# Crystals of space group F222, calculated mean nearest-neighbour distance, lattice parameter b and lattice parameter c

Listed below are the mean nearest-neighbour distance, lattice parameter b and lattice parameter c of 13 crystals of space group F222. All values were obtained from calculations with LDA in VASP.

```
crystal     mean nearest-neighbour distance (Å)  b (Å)    c (Å)
TaNiSi2Ge2                                2.658  8.033   9.1842
Al3Cd5                                    2.851  8.461  11.5258
VWSi4                                     2.480  8.034   8.4848
HfWSi4                                    2.529  8.402   8.5954
ZrTaSi4                                   2.575  8.413   8.7078
ZrWSi4                                    2.538  8.448   8.6192
VNiSi2Ge2                                 2.589  7.861   8.9805
TiTaSi2Ge2                                2.566  8.343   8.6749
HfNiSi2Ge2                                2.641  8.037   9.0032
TiTaSi4                                   2.519  8.216   8.5193
TiVSi4                                    2.472  7.999   8.3543
HfTaSi4                                   2.563  8.375   8.6706
TiNbSi4                                   2.524  8.211   8.5431
```

Al3Cd5 is found to have the largest mean nearest-neighbour distance in the table (2.851 Å), while TiVSi4 has the smallest (2.472 Å). Sorting by lattice parameter c and sorting by mean nearest-neighbour distance give the same sequence of crystals in every position. Along TiVSi4 2.472 Å, TiNbSi4 2.524 Å, TiTaSi4 2.519 Å, where only one element moves down its group, the mean nearest-neighbour distance does not follow a single direction.

The calculations do not establish that every crystal listed can be made. Some are hypothetical and exist only on paper.